Calculations with GPAW 26.7.0 at the LDA level supply the formation energies of the 15 crystals that contain oxygen assembled in the table. Unlike the other entries, the mean atomic mass is taken from the formula rather than from the calculations.

| crystal | mean atomic mass (u) | formation energy (eV/atom) |
|---|---|---|
| Ba5SrSnPbO2 (P4/mmm) | 113.22 | -1.5765 |
| Ba2LaTaO6 (P4/mmm) | 69.05 | -3.1426 |
| WSnO5 (I4mm) | 54.65 | -2.0250 |
| HfTiO4 (Cmmm) | 48.39 | -3.5721 |
| Zr3HfO8 (Pmm2) | 48.35 | -3.8714 |
| LaYGa2O6 (I-42m) | 46.33 | -3.0061 |
| Mg2ZnCd3O6 (Cm) | 45.60 | -1.8371 |
| TaVSb2O10 (Cm) | 45.39 | -2.1875 |
| Ba2ZrSi2O8 (P4bm) | 42.31 | -3.3653 |
| Sr2ZrTiO6 (P4mm) | 41.03 | -3.5810 |
| CaZrO3 (P3m1) | 35.86 | -3.5869 |
| CaMoO4 (I4_1/a) | 33.34 | -2.9136 |
| MgGeO3 (P4mm) | 28.99 | -2.1808 |
| LiGaO2 (P4/mmm) | 27.17 | -2.1151 |
| SiO2 (P6_222) | 20.03 | -3.0253 |

The formation energies do not follow the mean atomic masses in any recognisable way across these crystals. Those 4 crystals in the table that contain zirconium show a mean formation energy of -3.6012 eV/atom, the rest one of -2.5074 eV/atom.